Calculations with SevenNet-0 in SevenNet provide the change in volume per atom and distance to the site's neighbours of the 9 point defects in crystals that contain gallium gathered in the table below.

```
crystal    crystal structure                      defect  change in volume (%)  mean distance to neighbours (Å)
GaSb             zinc blende                    6.25% Cd                 0.936                             2.81
Al4GaAs5                  Cm  Pb-doped, cell of 50 atoms                 1.988                             2.78
Ga2Te5                  I4/m                      25% Zn                −0.564                             2.71
LiGaSe2                I-42d  Ag-doped, cell of 32 atoms                 0.803                             2.65
AlGaIn5N7                R3m  As-doped, cell of 42 atoms                 3.194                             2.56
GaFeCo2              Heusler  Ir-doped, cell of 32 atoms                 1.535                             2.55
GaNi               CsCl type  Si-doped, cell of 32 atoms                −0.749                             2.42
GaAlN2                 P-4m2                    6.25% Si                 6.202                             2.32
AlGaAsN                 P3m1                     12.5% C                −0.984                             1.94
```

The largest change in volume per atom in the table belongs to GaAlN2 with 6.25% Si and the smallest to AlGaAsN with 12.5% C, the two values being 6.202 % and −0.984 %. In this table the distance to the site's neighbours does not follow the change in volume per atom in any evident manner. The 4 crystals that contain aluminium have a mean change in volume per atom of 2.600 %, whereas the others average 0.392 %.